**Table of elastic constant C12, shear modulus, Poisson's ratio and density for elemental crystals**

For each of 10 elemental crystals, the elastic constant C12, shear modulus, Poisson's ratio and density were calculated with MEAM in LAMMPS 22 Jul 2025 and entered in the table below.

```
crystal  structure  C12 (GPa)  shear modulus (GPa)  Poisson's ratio  density (g/cm³)
Li             fcc         11                 5.62           0.3112              0.5
Li            R-3m         12                 5.41           0.3232              0.5
Mg             hcp         26                18.91           0.2817              1.7
Mg            R-3m         26                18.75           0.2830              1.7
Mg             fcc         29                18.29           0.2866              1.7
Co             fcc        152                88.34           0.3029              8.8
Pd             hcp        170                52.82           0.3755             12.0
Pd        P6_3/mmc        171                51.72           0.3785             12.0
Ir             fcc        257               225.01           0.2482             22.5
C         P6_3/mmc        353               298.77           0.2251              3.5
```

On the whole, the elastic constant C12 is higher where the shear modulus is higher. The tendency fails for Co relative to Pd (P6_3/mmc): the shear modulus is higher for Co (88.34 GPa, as against 51.72 GPa), whereas the elastic constant C12 is lower (152 GPa, as against 171 GPa). The highest elastic constant C12 belongs to C (353 GPa) and the lowest to Li (fcc) (11 GPa).